## Results for crystals of space group P3m1 that contain selenium: density, formation energy and volume per atom

In the table that follows, 14 crystals of space group P3m1 that contain selenium are listed together with their density, formation energy and volume per atom. These values were not measured but calculated, with rVV10 in the unnamed plane-wave code.

| crystal | density (g/cm³) | formation energy (eV/atom) | volume per atom (Å³) |
|---|---|---|---|
| Ta2W2TeSe4S3 | 8.1 | -0.647 | 21.65 |
| Bi2TeSe | 7.7 | -0.265 | 33.60 |
| TaMoTeSe3 | 7.6 | -0.550 | 23.35 |
| Hg8WSe6S | 7.6 | 0.239 | 31.34 |
| Nb3WTe4Se4 | 7.1 | -0.454 | 25.13 |
| Ta2Nb2Te3Se2S3 | 6.9 | -0.705 | 23.69 |
| Sn2Te5SeC | 6.1 | 0.370 | 29.43 |
| Ga5SbTe7Se2 | 6.0 | -0.172 | 27.89 |
| WSnSeS3 | 6.0 | -0.375 | 22.08 |
| GaGe2SbTe2Se3 | 5.7 | -0.203 | 26.87 |
| Ti3WTeSe5S2 | 5.7 | -0.851 | 22.38 |
| GaInGe2Se5 | 5.5 | -0.343 | 24.29 |
| GaGe2SbSe5 | 5.5 | -0.286 | 24.64 |
| ScGaGe2Se5 | 5.1 | -0.671 | 23.71 |

Of all the crystals listed, Sn2Te5SeC had the highest formation energy and Ti3WTeSe5S2 the lowest. The formation energy and the volume per atom went largely together: a higher formation energy usually came with a larger volume per atom. This did not hold for WSnSeS3 and ScGaGe2Se5. The formation energy of WSnSeS3 was higher (-0.375 eV/atom against -0.671 eV/atom), while its volume per atom was smaller (22.08 Å³ against 23.71 Å³). Crystals that contain tantalum, of which there were 3, had a mean formation energy of -0.634 eV/atom, compared with -0.274 eV/atom for all others.